# On the density, volume per atom and density of states near the Fermi level of crystals that contain zirconium

Using VASP with LAK, the density, volume per atom and density of states near the Fermi level were computed for 9 crystals that contain zirconium. The table below summarises the results. The mean atomic mass did not come from the calculations. It was obtained directly from the formula of each crystal.

| crystal | structure | density (g/cm³) | volume per atom (Å³) | mean atomic mass (u) | DOS within 0.2 eV of the Fermi level (states/eV per atom) |
|---|---|---|---|---|---|
| Zr2Ge2SnC | I-4m2 | 5.118 | 24.790 | 76.40 | 0.4 |
| Zr2Ga | I4/mcm | 6.553 | 21.301 | 84.06 | 0.9 |
| Zr2Ni | I4/mcm | 6.898 | 19.349 | 80.38 | 0.9 |
| ZrP | rock salt | 5.352 | 18.956 | 61.10 | 0.5 |
| Zr3NbSi2Ge2 | Pm | 6.498 | 18.143 | 71.00 | 0.4 |
| ZrTiSi2 | P2/m | 4.871 | 16.641 | 48.82 | 0.5 |
| Zr3NbN4 | Cmmm | 7.282 | 12.046 | 52.83 | 0.4 |
| Zr2Ti2NbN5 | Immm | 6.580 | 11.132 | 44.11 | 0.4 |
| ZrTiN2 | R-3m | 6.252 | 11.095 | 41.78 | 0.4 |

The volume per atom ranged from 11.095 Å³ for ZrTiN2 to 24.790 Å³ for Zr2Ge2SnC. The volume per atom and the mean atomic mass generally rose together: a larger volume per atom mostly went with a higher mean atomic mass.

Compared with Zr2Ga, Zr2Ge2SnC had a larger volume per atom, 24.790 Å³ against 21.301 Å³, and yet a lower mean atomic mass, 76.40 u against 84.06 u, contrary to the tendency. Averaged over the 3 crystals that contain nitrogen, the volume per atom was 11.424 Å³, and over the remaining ones 19.863 Å³.